## Formation energy and volume per atom of crystals that contain boron

We worked through 13 crystals that contain boron in SevenNet, computing the formation energy and volume per atom of each with SevenNet-l3i5, and the results went into the table below.

| crystal | structure | formation energy (eV/atom) | volume per atom (Å³) |
|---|---|---|---|
| Fe2BSb | P2_1 | 0.091 | 13.98 |
| BC2N | Pmm2 | -0.187 | 5.93 |
| MnFe2PdB2 | Cmm2 | -0.235 | 10.02 |
| CoPtB2 | Pmn2_1 | -0.251 | 9.64 |
| Rh3OsB8 | Amm2 | -0.266 | 9.25 |
| Fe3Ni5B4 | Pm | -0.288 | 8.85 |
| Fe2WB3 | Amm2 | -0.376 | 8.93 |
| AlIn2BN4 | I-4 | -0.416 | 11.48 |
| Al6GaBP8 | F-43m | -0.519 | 19.23 |
| TiFeB2 | Pmn2_1 | -0.638 | 9.33 |
| ScB2N3 | Cmc2_1 | -1.056 | 7.87 |
| TiB2 | P6/mmm | -1.078 | 8.58 |
| Al3BN4 | P-43m | -1.173 | 9.38 |

Of all the crystals, Fe2BSb had the highest formation energy, 0.091 eV/atom, and Al3BN4 had the lowest formation energy, -1.173 eV/atom. We looked for a link between volume per atom and formation energy and, for these crystals, did not find a clear one. Rh3OsB8 and Al3BN4 had nearly the same volume per atom, 9.25 Å³ and 9.38 Å³, but clearly different formation energies, -0.266 eV/atom and -1.173 eV/atom.